# Crystals that contain cadmium: formation energy, density and volume per atom

The formation energy, density and volume per atom of 8 crystals that contain cadmium were calculated with r2SCAN, using the unnamed code, and are collected in the table. The mean atomic mass is not a calculated result. It follows from the formula.

```json
[
  {"crystal": "Cd8Cu3Pt (Pm-3m)", "formation energy (eV/atom)": 0.0174, "density (g/cm³)": 8.70, "volume per atom (Å³)": 20.44, "mean atomic mass (u)": 107.1},
  {"crystal": "La2TlCdAg4 (P4/mmm)", "formation energy (eV/atom)": -0.2810, "density (g/cm³)": 9.04, "volume per atom (Å³)": 23.57, "mean atomic mass (u)": 128.3},
  {"crystal": "Cd2Hg2Te3Se (R3m)", "formation energy (eV/atom)": -0.3928, "density (g/cm³)": 6.67, "volume per atom (Å³)": 33.83, "mean atomic mass (u)": 136.0},
  {"crystal": "Cd2SbCl (R-3m)", "formation energy (eV/atom)": -0.3992, "density (g/cm³)": 5.92, "volume per atom (Å³)": 26.78, "mean atomic mass (u)": 95.5},
  {"crystal": "CdCu2SnSe3S (Cm)", "formation energy (eV/atom)": -0.4738, "density (g/cm³)": 5.50, "volume per atom (Å³)": 23.67, "mean atomic mass (u)": 78.4},
  {"crystal": "MgCd3Cu2O6 (P31m)", "formation energy (eV/atom)": -1.1432, "density (g/cm³)": 5.85, "volume per atom (Å³)": 13.84, "mean atomic mass (u)": 48.7},
  {"crystal": "BaCdSeO (Pm)", "formation energy (eV/atom)": -1.7400, "density (g/cm³)": 5.94, "volume per atom (Å³)": 24.10, "mean atomic mass (u)": 86.2},
  {"crystal": "TiCd2SiO6 (Fm-3m)", "formation energy (eV/atom)": -2.2626, "density (g/cm³)": 6.49, "volume per atom (Å³)": 10.15, "mean atomic mass (u)": 39.7}
]
```

On the whole, the formation energy is higher where the mean atomic mass is higher. Cd2Hg2Te3Se and Cd8Cu3Pt go against this: Cd2Hg2Te3Se has the higher mean atomic mass (136.0 u against 107.1 u), yet its formation energy is lower (-0.3928 eV/atom against 0.0174 eV/atom). Of all the entries, Cd8Cu3Pt has the highest formation energy, at 0.0174 eV/atom. The lowest is that of TiCd2SiO6, at -2.2626 eV/atom. Crystals that contain oxygen (3 of them) have an average formation energy of -1.7153 eV/atom, and the others one of -0.3059 eV/atom.